Each row of the table corresponds to one of 10 point defects in crystals that contain sulfur and gives its outward shift of the neighbours and maximum shift of a host atom. The values were calculated with PBEsol using VASP 6.6.1.

| crystal | crystal structure | defect | mean outward shift of neighbours (Å) | max. shift of a host atom (Å) |
|---|---|---|---|---|
| Cd5Te2SeS2 | R3m | Te vacancy (site 1 of 2), cell of 29 atoms | -0.4 | 0.690 |
| ZnS | P6_3mc | S vacancy (site 3 of 3), cell of 35 atoms | -0.3 | 0.533 |
| Zn2SeS | R3m | Se vacancy (site 1 of 2), cell of 31 atoms | -0.2 | 0.695 |
| TiSn3S8 | R-3m | Sn vacancy, cell of 23 atoms | -0.2 | 0.870 |
| Mg2Pb2Se3S | Cm | S vacancy (next to 2 Mg and 4 Pb), cell of 31 atoms | -0.1 | 0.400 |
| Sn3SeS2 | P-3m1 | S-on-Se antisite, cell of 24 atoms | -0.1 | 0.051 |
| Sb2S3 | – | Sb-on-S antisite (3-fold site), sheet, cell of 30 atoms | 0.0 | 0.142 |
| W3TeS5 | – | W vacancy (next to 6 S), sheet, cell of 26 atoms | 0.0 | 0.232 |
| PdS2 | – | S-on-Pd antisite, sheet, cell of 24 atoms | 0.1 | 0.194 |
| Co3Sn2S2 | R-3m | Sn-on-Co antisite, cell of 28 atoms | 0.3 | 0.349 |

The maximum shift of a host atom is largest for the Sn vacancy in TiSn3S8, with 0.870 Å, and smallest for the S-on-Se antisite in Sn3SeS2, with 0.051 Å. A larger maximum shift of a host atom mostly goes together with a smaller outward shift of the neighbours in this set, with some exceptions. An example that runs the other way is the Sn-on-Co antisite in Co3Sn2S2, whose maximum shift of a host atom of 0.349 Å is larger than the 0.051 Å of the S-on-Se antisite in Sn3SeS2, while its outward shift of the neighbours, 0.3 Å, is larger than the -0.1 Å found for the S-on-Se antisite in Sn3SeS2.